## Density, density of states near the Fermi level and volume per atom of crystals of space group P4/m

The table collects PBEsol results from the unnamed code for the density, density of states near the Fermi level and volume per atom of 10 crystals of space group P4/m.

```
crystal,density (g/cm³),DOS within 0.2 eV of the Fermi level (states/eV per atom),volume per atom (Å³)
LuYB4C4,6.1,0.16,9.7
LuYAl4C4,4.7,0.29,14.7
ReWS6,5.8,0.36,20.3
CrReS6,4.7,0.45,18.9
Ga3W2,12.8,0.48,15.0
Ti2Ga3,6.7,0.54,15.2
Ta2In3,12.0,0.56,19.5
NbAl4Ru5,8.6,0.57,13.7
Ga3Mo2,8.9,0.60,14.9
VCrNi8,9.0,1.31,10.6
```

Across the table, the volume per atom does not follow the density of states near the Fermi level in any clear way.